**Elastic constant C11, minimum optical phonon frequency, mean nearest-neighbour distance and elastic constant C12 of crystals of space group F-43m**

Using UPET with PET-MAD-S 1.6, we calculated the elastic constant C11, minimum optical phonon frequency, mean nearest-neighbour distance and elastic constant C12 for 10 crystals of space group F-43m. The table shows what came out.

| crystal | C11 (GPa) | min. optical phonon at Γ (cm⁻¹) | mean nearest-neighbour distance (Å) | C12 (GPa) |
|---|---|---|---|---|
| Li2AlRh | 109 | 230 | 2.5795 | 69 |
| SiGe5N8 | 418 | 153 | 1.8775 | 174 |
| TiAgPdSi | 158 | 149 | 2.6935 | 138 |
| AlCu2Ag | 129 | 135 | 2.6033 | 124 |
| AlAg2Pd | 115 | 121 | 2.7459 | 114 |
| LiCdAuSn | 67 | 88 | 2.9123 | 67 |
| SrLaCd4 | 97 | 71 | 3.2029 | 28 |
| InBTeF4 | 50 | 37 | 1.8949 | 41 |
| CsRbInAgI6 | 45 | 27 | 3.1911 | 13 |
| KAgSnF6 | 74 | -77 | 2.1456 | 28 |

The highest minimum optical phonon frequency belongs to Li2AlRh (230 cm⁻¹). The lowest minimum optical phonon frequency belongs to KAgSnF6 (-77 cm⁻¹). As a rule of thumb for this table, the minimum optical phonon frequency is higher in crystals whose elastic constant C12 is higher. The tendency does not hold everywhere. Compare TiAgPdSi and Li2AlRh: the elastic constant C12 is 138 GPa for TiAgPdSi and 69 GPa for Li2AlRh, while the minimum optical phonon frequency is 149 cm⁻¹ for TiAgPdSi and 230 cm⁻¹ for Li2AlRh, so the minimum optical phonon frequency of TiAgPdSi is lower. If we split the table, the 3 crystals that contain aluminium come to a mean minimum optical phonon frequency of 162 cm⁻¹, compared with 64 cm⁻¹ for the others.

Imaginary phonon frequencies are listed in the table as negative numbers. Where one appears, the structure is not stable in this form.